Below are calculated values for 6 crystals of space group P3_121. The table gives the band gaps, computed with HSE06 in VASP. The crystal structures were relaxed beforehand with another method, PBE. The mean atomic mass is not a result of the calculations. It follows from the formula.

```
crystal  band gap (eV)  mean atomic mass (u)
Se                1.72                    79
TiO2              4.88                    27
S                 3.60                    32
SiO2              7.43                    20
HgO               2.62                   108
AlSbO4            4.42                    35
```

As a tendency, the mean atomic mass is lower in crystals whose band gap is larger. An exception to the trend: HgO has a larger band gap than Se (2.62 eV against 1.72 eV), but a higher mean atomic mass (108 u against 79 u).